**Crystals of space group I4/m compared by longitudinal speed of sound and mean nearest-neighbour distance**

Using PBEsol in the unnamed plane-wave code, we computed the longitudinal speed of sound and mean nearest-neighbour distance of 13 crystals of space group I4/m. The table summarizes what came out.

| crystal | longitudinal speed of sound (km/s) | mean nearest-neighbour distance (Å) |
|---|---|---|
| In2TeS4 | 3.0 | 2.52 |
| Au4W | 3.6 | 2.81 |
| CdSn4Se5 | 3.7 | 2.87 |
| Hf5Se4 | 3.9 | 2.73 |
| TaPt4 | 4.5 | 2.76 |
| Sc5GeTe4 | 4.6 | 2.75 |
| Cu4W | 4.6 | 2.49 |
| Pt4W | 4.7 | 2.73 |
| Pt4Mo | 4.9 | 2.73 |
| Nb5Se4 | 5.1 | 2.62 |
| Sr2CuTeO6 | 5.6 | 2.08 |
| Ni4W | 5.8 | 2.50 |
| HfTi4N4 | 7.8 | 2.05 |

- The highest longitudinal speed of sound in the table belongs to HfTi4N4, and the lowest longitudinal speed of sound belongs to In2TeS4.
- The table shows an inverse tendency between mean nearest-neighbour distance and longitudinal speed of sound. A larger mean nearest-neighbour distance mostly comes with a lower longitudinal speed of sound.
- When Sc5GeTe4 and In2TeS4 are compared, the tendency is reversed: Sc5GeTe4 has the larger mean nearest-neighbour distance, 2.75 Å against 2.52 Å, yet its longitudinal speed of sound is higher, 4.6 km/s against 3.0 km/s.
- A second exception is Nb5Se4, which has a larger mean nearest-neighbour distance than Cu4W (2.62 Å against 2.49 Å), yet its longitudinal speed of sound is higher than that of Cu4W (5.1 km/s against 4.6 km/s).
- Although the mean nearest-neighbour distance of In2TeS4 (2.52 Å) almost matches that of Ni4W (2.50 Å), the longitudinal speed of sound does not: 3.0 km/s against 5.8 km/s.